The table below lists the change in volume per atom and distance to the site's neighbours of 8 point defects in crystals that contain germanium, calculated with PET-OMat-S in UPET 0.3.1.

```
crystal,crystal structure,defect,change in volume (%),mean distance to neighbours (Å)
GeSn,Pmma,25% In,-0.9,2.77
Si2Ge2Sn,R3m,"P-doped, cell of 30 atoms",0.2,2.54
HfGeO4,I4_1/a,"Zr-doped, cell of 24 atoms",0.5,2.22
GeSn3O8,P2,"Sb-doped, cell of 24 atoms",1.2,2.03
SiGe,C2/m,5.56% Sb,1.4,2.61
RuGe,CsCl type,"Au-doped, cell of 32 atoms",1.8,2.73
Ge7C,P3m1,3.57% Bi,3.0,2.68
Si3GeO8,Cmmm,"Bi-doped, cell of 24 atoms",23.6,2.32
```

Of all entries, Bi-doped Si3GeO8 has the largest change in volume per atom, at 23.6 %, while GeSn with 25% In has the smallest change in volume per atom, at -0.9 %. No clear relation between distance to the site's neighbours and change in volume per atom is seen in this table. The 3 crystals that contain oxygen have a mean change in volume per atom of 8.4 %. For the remaining crystals it is 1.1 %.